## Results for point defects in crystals that contain nitrogen: change in volume per atom, distance to the site's neighbours and substitution energy

For 8 point defects in crystals that contain nitrogen, the change in volume per atom, distance to the site's neighbours and substitution energy were calculated with r2SCAN, using the unnamed code. The results are given in the table below.

```
crystal   crystal structure                                                               defect  change in volume (%)  mean distance to neighbours (Å)  substitution energy (eV)
AcN                wurtzite                                           Hf-doped, cell of 36 atoms                −2.797                            2.103                    −1.116
PaN               rock salt                                            Y-doped, cell of 54 atoms                −0.237                            2.463                    −0.279
NbN                 WC type  C-doped, −0.5% biaxial strain in the (0001) plane, cell of 54 atoms                −0.048                            2.226                     1.812
Ba2ZnAsN             P2_1/m                                           Al-doped, cell of 40 atoms                 0.244                            1.797                    −0.263
TaWN2                  Pmm2                                            C-doped, cell of 24 atoms                 0.341                            2.218                     0.510
TaNbN2                  P-6                                            B-doped, cell of 36 atoms                 0.848                            2.174                     2.799
AlN             zinc blende                                            S-doped, cell of 54 atoms                 2.303                            2.201                     3.917
Ti6C5N                 C2/m                                            S-doped, cell of 36 atoms                 2.715                            2.327                     0.134
```

Crystals with a higher substitution energy tend to have a larger change in volume per atom as well. An exception is found in C-doped NbN and S-doped Ti6C5N: although the substitution energy of C-doped NbN is higher (1.812 eV against 0.134 eV), its change in volume per atom is smaller than that of S-doped Ti6C5N (−0.048 % against 2.715 %). Among these crystals, the substitution energy of S-doped AlN is the highest, at 3.917 eV. That of Hf-doped AcN is the lowest, at −1.116 eV. All defects considered are neutral. Their energies are given for atoms exchanged with the pure elements.